We ran r2SCAN in VASP on 15 point defects in crystals that contain oxygen. What came out is the maximum atomic spin moment, change in volume per atom and distance to the site's neighbours you see in the table.

| crystal | crystal structure | defect | max. spin moment of an atom (μB) | change in volume (%) | mean distance to neighbours (Å) |
|---|---|---|---|---|---|
| Na2IrO3 | C2/m | 25% Al | 0.84 | −2.95 | 1.9596 |
| MnAgPO4 | P-1 | Si-doped, cell of 28 atoms | 4.47 | −1.81 | 1.6410 |
| MgZnO2 | P3m1 | Ni-doped, cell of 36 atoms | 1.62 | −0.18 | 1.9753 |
| GeO2 | P3_121 | 16.7% Ga | 0.39 | −0.09 | 1.8372 |
| LaAlO3 | Cmcm | Zn-doped, cell of 30 atoms | 0.20 | 0.41 | 1.9054 |
| TiNbSbO6 | P-1 | 4.17% N | 0.57 | 0.86 | 2.0785 |
| SiO2 | P4_2/mnm | N-doped, cell of 24 atoms | 0.60 | 0.91 | 1.8076 |
| CrGaO3 | R3c | 25% Ge | 3.23 | 1.39 | 1.9404 |
| KAlSiO4 | P31c | Ga-doped, cell of 42 atoms | 0.18 | 2.35 | 1.8212 |
| HfVO4 | Pmn2_1 | W-doped, cell of 24 atoms | 1.67 | 3.06 | 1.9365 |
| GeSnO4 | Cmmm | 25% Ta | 0.58 | 3.52 | 2.0298 |
| MgO | rock salt | Au-doped, cell of 32 atoms | 0.52 | 3.83 | 2.2638 |
| Al4GeO8 | C2/m | Cd-doped, cell of 26 atoms | 0.26 | 5.98 | 2.1790 |
| SrCaO2 | R-3m | As-doped, cell of 28 atoms | 0.35 | 6.22 | 2.8002 |
| LiIO3 | P6_3 | Cd-doped, cell of 30 atoms | 0.06 | 6.28 | 2.2980 |

Put the change in volume per atom next to the distance to the site's neighbours. Mostly, when one goes up, so does the other. Here's an exception. The change in volume per atom of N-doped SiO2, 0.91 %, is larger than the −2.95 % of Na2IrO3 with 25% Al. Even so, the distance to the site's neighbours of N-doped SiO2 is smaller: 1.8076 Å, where Na2IrO3 with 25% Al has 1.9596 Å. One more case is Ga-doped KAlSiO4 against Ni-doped MgZnO2. The change in volume per atom goes 2.35 % for Ga-doped KAlSiO4 and −0.18 % for Ni-doped MgZnO2. The distance to the site's neighbours goes 1.8212 Å for Ga-doped KAlSiO4 and 1.9753 Å for Ni-doped MgZnO2. So Ga-doped KAlSiO4 has the larger change in volume per atom, but its distance to the site's neighbours is smaller.